For 13 crystals that contain caesium the density and transverse speed of sound were computed with PET-MAD-S 1.6, using UPET 0.3.1, and the results are listed below.

```
crystal             structure  density (g/cm³)  transverse speed of sound (km/s)
Cs2HfI6                 Fm-3m              5.0                              1.05
Cs3RbAu4                Im-3m              7.0                              1.06
Cs2HgTeS               Pmc2_1              4.9                              1.06
CsRb3Au4                Im-3m              7.0                              1.08
CsPbI3                   Cmcm              5.1                              1.17
CsTlCl2                 P-3m1              4.5                              1.21
Cs3BiAs2F18               P-3              4.3                              1.37
CsKTeCl6                F-43m              3.1                              1.51
CsRbF2                   R-3m              4.3                              1.68
Cs2YAgCl6              P4/mmm              3.5                              1.81
Cs3RbCl4                Im-3m              3.8                              1.82
CsSnF3       cubic perovskite              4.9                              2.00
CsRbNaScF6           P4_2/mmc              4.1                              2.40
```

Cs2HfI6 and Cs3RbAu4 have nearly the same transverse speed of sound (1.05 km/s and 1.06 km/s), but their densities differ clearly, at 5.0 g/cm³ and 7.0 g/cm³. The transverse speed of sound and the density broadly run in opposite directions here. A higher transverse speed of sound usually means a lower density, though not in every case. An example that does not fit is CsSnF3 against CsKTeCl6: 2.00 km/s against 1.51 km/s in transverse speed of sound, but 4.9 g/cm³ against 3.1 g/cm³ in density, so the density of CsSnF3 is higher. CsRb3Au4 and Cs2HfI6 are another exception: CsRb3Au4 has the higher transverse speed of sound of the two (1.08 km/s against 1.05 km/s), yet its density is higher, at 7.0 g/cm³ compared with 5.0 g/cm³ for Cs2HfI6. Among the crystals, 4 contain chlorine. Their average density is 3.7 g/cm³, against 5.2 g/cm³ for the rest of the table.